Calculated values of band gaps are given for 11 crystals that contain cadmium. The calculations used PBE+D3(BJ) in Quantum ESPRESSO. Structures come from an earlier relaxation with PBE. The mean atomic mass is fixed by the formula and does not depend on the calculations.

```
crystal     structure  mean atomic mass (u)  band gap (eV)
Cd7Se5S2          R3m                  89.0            0.5
Cd5Se2S3          R3m                  81.6            0.6
MgZnCd2S4        Pmmm                  55.3            0.2
In3Cd        P6_3/mmc                 114.2            0.0
Lu2CdS4        spinel                  84.4            1.2
K4CdP2           R-3m                  47.2            0.8
Mg3Zn4CdO8         Pm                  35.9            1.3
La2CdSi          Amm2                 104.6            0.0
Cd4TeSeS2          Pm                  90.0            0.2
ZnCd2S3         I-4m2                  64.4            1.2
GaInCdO4          R3m                  51.6            0.6
```

As a tendency, a higher mean atomic mass goes with a smaller band gap. Lu2CdS4 and MgZnCd2S4 run against this: Lu2CdS4 has the higher mean atomic mass (84.4 u against 55.3 u), yet its band gap is larger, 1.2 eV against 0.2 eV. Splitting the table, the 3 crystals that contain zinc give a mean band gap of 0.9 eV, and the rest give 0.5 eV.